Calculated values of densities of states near the Fermi level are reported here for 16 crystals that contain tin. They were obtained with SIESTA at the LDA level. The crystal structures had previously been relaxed with PBEsol. The mean atomic mass is fixed by the chemical formula and is therefore not a result of the calculations.

| crystal | structure | DOS within 0.2 eV of the Fermi level (states/eV per atom) | mean atomic mass (u) |
|---|---|---|---|
| BaMn2SnO6 | P4/mmm | 0.26 | 46.19 |
| SiGe4Sn3 | Cm | 0.11 | 84.34 |
| Ni3Sn2Te2 | R-3m | 0.69 | 95.53 |
| SnGeSiC | Pmn2_1 | 0.28 | 57.86 |
| YZnSn | P6_3/mmc | 0.46 | 91.00 |
| RuSnPb2O6 | P4/mmm | 0.39 | 73.02 |
| HfCo2Sn | Heusler | 0.89 | 103.77 |
| Ni2PdSn | Heusler | 0.60 | 85.63 |
| Tl2NiSnTe4 | I-42m | 0.84 | 137.07 |
| IrSn2 | fluorite | 0.45 | 143.21 |
| CdSnPbSe3 | I4mm | 0.06 | 112.54 |
| GaAgSn | I4mm | 0.42 | 98.77 |
| Sr2RuSnO6 | C2/m | 0.49 | 49.10 |
| Pd2Pt2GeSn | Pmmm | 0.27 | 132.39 |
| Ag2PdSn | Heusler | 0.34 | 110.22 |
| YAuSn | P6_3mc | 0.14 | 134.86 |

Within this set, the mean atomic mass shows no systematic dependence on the density of states near the Fermi level. Averaged over the 3 crystals that contain nickel, the density of states near the Fermi level is 0.71 states/eV per atom. For the other crystals the average is 0.35 states/eV per atom. The density of states near the Fermi level ranges from 0.06 states/eV per atom for CdSnPbSe3 to 0.89 states/eV per atom for HfCo2Sn.